**Density, formation energy and mean nearest-neighbour distance across crystals of space group Pmma that contain nickel**

The table lists the density, formation energy and mean nearest-neighbour distance of 16 crystals of space group Pmma that contain nickel, calculated with PET-OMat-S in UPET 0.3.1. The mean atomic mass column is derived from the formula, not computed.

```
crystal    density (g/cm³)  mean atomic mass (u)  formation energy (eV/atom)  mean nearest-neighbour distance (Å)
Al2CoNi                6.0                    43                       -0.62                                 2.48
CoNiP2                 6.1                    45                       -0.46                                 2.30
MnFe2Ni3               8.4                    57                       -0.03                                 2.51
FeNi                   8.5                    57                       -0.03                                 2.49
MnCo2Ni                8.8                    58                        0.01                                 2.47
FeCoNi2                8.8                    58                       -0.06                                 2.48
Ni3PdSiGe              8.4                    64                       -0.38                                 2.39
CoNiAs2                7.9                    67                       -0.27                                 2.41
HfNiSi2                8.1                    73                       -0.49                                 2.45
NbNi                   8.8                    76                       -0.14                                 2.67
InNi2Sb                8.4                    88                       -0.19                                 2.58
FeNi2Pt               12.3                    92                       -0.15                                 2.50
FeNi2Au               11.8                    93                        0.04                                 2.48
Ni2PtRu3              12.9                   103                        0.16                                 2.60
Ni3AuSn4               9.3                   106                       -0.22                                 2.61
NiW                   15.1                   121                        0.04                                 2.61
```

A higher density tends to go with a higher formation energy. Ni3AuSn4 and MnFe2Ni3 are an exception. With 9.3 g/cm³ against 8.4 g/cm³, Ni3AuSn4 has the higher density, yet its formation energy of -0.22 eV/atom is lower than the -0.03 eV/atom of MnFe2Ni3.